## Crystals of space group P-4m2: elastic constant C44, elastic constant C33 and elastic constant C13

Here are 10 crystals of space group P-4m2 with their elastic constant C44, elastic constant C33 and elastic constant C13. The values come from LDA calculations run in VASP.

```
crystal     C44 (GPa)  C33 (GPa)  C13 (GPa)
CsKMgSe2          7.5      50.34       20.2
AlGaIn2Sb4       32.9      74.21       39.4
In2SbP           32.6      77.83       44.9
Ga2SbAs          44.4      95.78       45.2
HgCdSe2          22.9      68.57       52.0
Si3Ge            73.7     150.08       59.9
Si2GeC           94.0     229.74       98.0
B2PN            258.1     524.05      124.0
MgZn2CdO4        46.5     162.32      132.1
TiSiC2           65.4     317.11      149.9
```

The elastic constant C44 ranges from 7.5 GPa for CsKMgSe2 up to 258.1 GPa for B2PN. Going up in elastic constant C33, the elastic constant C44 mostly goes up as well: a higher elastic constant C33 tends to come with a higher elastic constant C44. A case that breaks the pattern is In2SbP. Its elastic constant C33 is higher than that of AlGaIn2Sb4 (77.83 GPa vs. 74.21 GPa), and still its elastic constant C44 is lower, 32.6 GPa against 32.9 GPa for AlGaIn2Sb4.

One caveat: these calculations say nothing about whether every crystal here can be made, and some are purely hypothetical.